Formation energy and volume per atom of crystals of three elements

The table lists formation energy and volume per atom for 11 crystals of three elements. All values were calculated with PBEsol in VASP.

```
crystal           formation energy (eV/atom)  volume per atom (Å³)
WMoO6 (Pmma)                          −2.067                13.942
ScHfGa4 (Pmma)                        −0.498                16.826
AlBiO3 (R3)                           −2.025                12.152
La2YSe3 (Immm)                        −1.960                25.841
Sc2Br3Cl3 (Pm)                        −1.967                29.766
La3AgIr8 (R3m)                        −0.466                18.231
HfNiSi2 (Pmn2_1)                      −0.660                13.790
Zr5HfN6 (Cm)                          −1.929                11.723
W2Si3Ge (Amm2)                        −0.323                13.760
Zr2RuN3 (P-3m1)                       −1.234                10.876
Cd4PtRh (I4/mmm)                      −0.194                20.828
```

Sc2Br3Cl3 has the largest volume per atom in the table: 29.766 Å³. Zr2RuN3 has the smallest: 10.876 Å³. There is no clear pattern between the volume per atom and the formation energy in this data. WMoO6 and HfNiSi2 match closely in volume per atom (13.942 Å³, 13.790 Å³). They part clearly in formation energy (−2.067 eV/atom, −0.660 eV/atom).